# Results for crystals that contain lutetium: bulk modulus, formation energy and longitudinal speed of sound

The following values of bulk modulus, formation energy and longitudinal speed of sound were obtained from MACE-MPA-0+D3(BJ) calculations in MACE for 11 crystals that contain lutetium. The mean atomic mass is not a result of the calculations, but follows directly from the formula.

| crystal | bulk modulus (GPa) | formation energy (eV/atom) | longitudinal speed of sound (km/s) | mean atomic mass (u) |
|---|---|---|---|---|
| LuAl3O6 (R3) | 198.6 | −3.36 | 7.439 | 35.19 |
| LuTaO4 (Immm) | 191.8 | −3.45 | 5.766 | 69.99 |
| LuSc2AlO6 (P-6m2) | 167.9 | −3.51 | 6.909 | 38.79 |
| Lu2GaInO6 (R3) | 163.8 | −2.89 | 5.469 | 63.05 |
| LuYO3 (P3m1) | 162.3 | −3.81 | 5.467 | 62.37 |
| LaLu5Sc2O12 (Cm) | 143.1 | −3.80 | 5.201 | 64.78 |
| LuGa3O6 (Cm) | 137.8 | −2.51 | 5.620 | 48.01 |
| LuYTa2O8 (P2) | 135.9 | −3.50 | 5.040 | 62.81 |
| LaLuY2O6 (Cm) | 132.4 | −3.74 | 5.280 | 58.77 |
| Lu4S5O (Cm) | 81.5 | −2.40 | 4.061 | 87.62 |
| LaLuS3 (P2_1/m) | 55.4 | −2.19 | 4.010 | 82.01 |

Among these crystals, the bulk modulus of LuAl3O6 is the highest, at 198.6 GPa. That of LaLuS3 is the lowest, at 55.4 GPa. Crystals with a higher longitudinal speed of sound tend to have a higher bulk modulus as well. An exception is found in LuGa3O6 and LuYO3: although the longitudinal speed of sound of LuGa3O6 is higher (5.620 km/s against 5.467 km/s), its bulk modulus is lower than that of LuYO3 (137.8 GPa against 162.3 GPa).